This record gives calculated volume per atom, minimum direct gap and density for 11 crystals that contain aluminium. The calculations were run in SIESTA with WC. The mean atomic mass listed was obtained from the formula of each crystal.

```
crystal        structure  volume per atom (Å³)  minimum direct gap (eV)  mean atomic mass (u)  density (g/cm³)
Al2GaInSbAsP2         Pm                 24.67                      0.2                 62.14              4.2
LiAlO2              R-3m                  8.19                      6.3                 16.48              3.3
AlGa2Sb3              Cm                 29.31                      0.2                 88.62              5.0
AlAgS2              R-3m                 19.47                      1.9                 49.74              4.2
ScAlGa2O6           C2/m                 10.20                      1.7                 30.74              5.0
Sc2AlN3           I4/mmm                 10.43                      0.3                 26.49              4.2
Al3InAs4           P-43m                 24.50                      1.3                 61.93              4.2
InAlSb2            P-4m2                 32.24                      0.5                 96.33              5.0
AlAgS2              P3m1                 18.20                      1.8                 49.74              4.5
Al3InP4            P-43m                 21.90                      1.6                 39.96              3.0
Al2GaIn2P5            Cm                 22.60                      1.6                 50.82              3.7
```

Crystals with a larger minimum direct gap generally had a smaller volume per atom. The trend did not hold for Al2GaIn2P5 compared with Sc2AlN3. Although Al2GaIn2P5 had the larger minimum direct gap (1.6 eV versus 0.3 eV), its volume per atom (22.60 Å³) was larger than that of Sc2AlN3 (10.43 Å³). The 3 crystals that contain antimony had a mean minimum direct gap of 0.3 eV, the others one of 2.1 eV.

The results said nothing about whether all of these crystals could be made. Several were purely hypothetical.